# Volume per atom and degree of spin polarisation near the Fermi level of crystals of three elements

This table holds 12 crystals of three elements. Each row gives the volume per atom and degree of spin polarisation near the Fermi level, calculated with PBE in VASP 6.6.1.

\begin{tabular}{lrr}
\hline
crystal & volume per atom (Å³) & degree of spin polarisation (\%) \\
\hline
MnCoB2 (Pmn2\_1) & 8.0 & 46 \\
Mn3Ni3Ge2 (R-3m) & 11.8 & 11 \\
Co2NiAg (P4/mmm) & 12.6 & 79 \\
Co2Cu2Ag (R-3m) & 12.8 & 46 \\
LaCrO3 (P6\_3/mmc) & 14.3 & 100 \\
Mn2PdPt (P4/mmm) & 15.2 & 38 \\
HfFeGe (P-62m) & 15.4 & 41 \\
MnAl4Au (I422) & 16.4 & 9 \\
Li2DyIn (Heusler) & 21.2 & 94 \\
Li2VSe2 (P-4m2) & 21.5 & 99 \\
LaCrGe2 (Cmcm) & 21.8 & 10 \\
KFeSe2 (C2/c) & 27.7 & 51 \\
\hline
\end{tabular}

We find no clear link between the degree of spin polarisation near the Fermi level and the volume per atom in these crystals. The degree of spin polarisation near the Fermi level ranges from 9 % for MnAl4Au to 100 % for LaCrO3. Group the crystals. Those that contain germanium (3 of them) average 21 % in degree of spin polarisation near the Fermi level. The remaining ones average 62 %.